The table below lists the band gaps of 13 crystals of two elements, calculated with PBE+D4 in CP2K 2026.2. The structures entering these calculations had been optimized with PBEsol. The mean atomic mass listed in the table follows from the composition and requires no calculation.

| crystal | mean atomic mass (u) | band gap (eV) |
|---|---|---|
| LiF (rock salt) | 12.97 | 9.2 |
| SiC (P3m1) | 20.05 | 1.9 |
| BP (wurtzite) | 20.89 | 1.1 |
| Ga2O3 (C2/m) | 37.49 | 2.2 |
| GaN (wurtzite) | 41.87 | 1.9 |
| Li3Ag2 (P4/mmm) | 47.31 | 0.0 |
| Cu2O (Pn-3m) | 47.70 | 0.5 |
| ZnS (NiAs type) | 48.72 | 0.4 |
| InN (wurtzite) | 64.41 | 0.0 |
| Na2Au (I4/mcm) | 80.98 | 0.0 |
| In2O (Pn-3m) | 81.88 | 0.0 |
| ZnTe (P6_3mc) | 96.49 | 1.4 |
| InAu4 (P-6m2) | 180.54 | 0.0 |

The mean atomic mass tends to be lower where the band gap is larger, although the trend is not strict. Not all crystals follow this pattern. The band gap is larger for ZnTe (1.4 eV) than for Li3Ag2 (0.0 eV), whereas the mean atomic mass of ZnTe (96.49 u) is higher than that of Li3Ag2 (47.31 u). As is common for PBE+D4, the calculated band gaps are expected to fall below the measured values.